Calculations with PET-OMat-S, carried out in UPET 0.3.1, gave the elastic constant C33, mean nearest-neighbour distance and transverse speed of sound of 8 crystals that contain hafnium shown in the table.

| crystal | structure | C33 (GPa) | mean nearest-neighbour distance (Å) | transverse speed of sound (km/s) |
|---|---|---|---|---|
| HfTi6C7 | R-3m | 437.6 | 2.1878 | 5.1 |
| Hf2Nb2AlN5 | I4/mmm | 472.8 | 2.1448 | 3.9 |
| Zr2HfN3 | I4/mmm | 461.3 | 2.2542 | 3.7 |
| HfFe6Si6 | P6/mmm | 386.9 | 2.4082 | 3.5 |
| HfAl | P4/mmm | 163.2 | 2.9756 | 2.4 |
| Hf3TiMo8 | P-4m2 | 261.8 | 2.8015 | 2.4 |
| Hf2AlCu | P4/mmm | 152.6 | 2.8441 | 2.1 |
| SrHfSb2 | R-3m | 76.2 | 3.0397 | 1.9 |

Among these crystals, the transverse speed of sound reached its maximum of 5.1 km/s for HfTi6C7 and its minimum of 1.9 km/s for SrHfSb2. Crystals with a higher transverse speed of sound generally had a smaller mean nearest-neighbour distance, although the trend was not strict. The trend was broken by HfTi6C7 and Hf2Nb2AlN5: although the transverse speed of sound was higher for HfTi6C7 (5.1 km/s) than for Hf2Nb2AlN5 (3.9 km/s), the mean nearest-neighbour distance of HfTi6C7 was larger, at 2.1878 Å against 2.1448 Å.